Below you will find 15 crystals that contain calcium. Their band gaps were calculated with LAK, and VASP was the program used. As a preparation step, all crystal structures were relaxed with r2SCAN. The column with the mean atomic mass is worked out from the formula and is not an output of the calculations.

| crystal | structure | band gap (eV) | mean atomic mass (u) |
|---|---|---|---|
| CaPt | P2_13 | 0.18 | 118 |
| BaCaO2 | P-6m2 | 3.22 | 52 |
| CaZn3O4 | Cm | 1.96 | 38 |
| Ca6Sb3Br2Cl | P31m | 1.78 | 67 |
| CaZn5O6 | P3m1 | 1.41 | 39 |
| CaAgAs | P6_3/mmc | 0.26 | 74 |
| BaCaPd4As4 | I4/mmm | 0.00 | 90 |
| SrCaTa2O6 | Imm2 | 0.00 | 59 |
| CaGeH2O4 | I-42d | 5.10 | 22 |
| CaMg2S3O12 | P6_3/m | 6.43 | 21 |
| BaCaGe2H4O8 | I-4 | 4.90 | 28 |
| CaPd2As2 | I4/mmm | 0.00 | 81 |
| CaSnPb2 | P4/mmm | 0.00 | 143 |
| CaMgHN | I-4m2 | 1.84 | 20 |
| CaC2 | I4/mmm | 1.85 | 21 |

The 7 crystals that contain oxygen have a mean band gap of 3.29 eV. For the others, the mean is 0.74 eV. As a general pattern, the band gap tends to be smaller where the mean atomic mass is higher. Some crystals may not follow it. Looking closely, BaCaGe2H4O8 and CaMgHN do not fit the pattern. The mean atomic mass is 28 u for BaCaGe2H4O8 and 20 u for CaMgHN, while the band gap is 4.90 eV for BaCaGe2H4O8 and 1.84 eV for CaMgHN, so the band gap of BaCaGe2H4O8 is larger.